Crystals that contain aluminium compared by density, band gap and volume per atom

The table lists density, band gap and volume per atom for 9 crystals that contain aluminium, calculated with PBEsol+D3(BJ) in GPAW. The mean atomic mass is fixed by the chemical formula rather than computed. Calculated with PBEsol+D3(BJ), band gaps are typically smaller than measured.

```
crystal       structure  density (g/cm³)  band gap (eV)  mean atomic mass (u)  volume per atom (Å³)
AlAu2            I4/mmm            14.78          0.000                   140                15.758
AlAuTe2           I-42d             6.98          0.431                   120                28.515
AlSb           wurtzite             4.38          1.055                    74                28.205
Al2InAs2P         I-4m2             4.20          1.245                    58                23.012
Al2Cu            I4/mcm             4.65          0.000                    39                13.995
Al2GaP3           I-4m2             2.98          1.429                    36                20.083
KAlSi      half-Heusler             2.22          0.615                    31                23.487
Al5GaN6            P31m             3.78          3.751                    24                10.569
AlHO2              Pnma             3.44          6.034                    15                 7.250
```

There is a tendency for the mean atomic mass to be lower in crystals whose band gap is larger. An exception appears with AlSb (band gap 1.055 eV, mean atomic mass 74 u) and Al2Cu (band gap 0.000 eV, mean atomic mass 39 u): the crystal with the larger band gap, AlSb, has the higher mean atomic mass. Al2InAs2P and KAlSi also go against the tendency. The band gap of Al2InAs2P is larger, at 1.245 eV compared with 0.615 eV for KAlSi, but its mean atomic mass is higher, with 58 u against 31 u.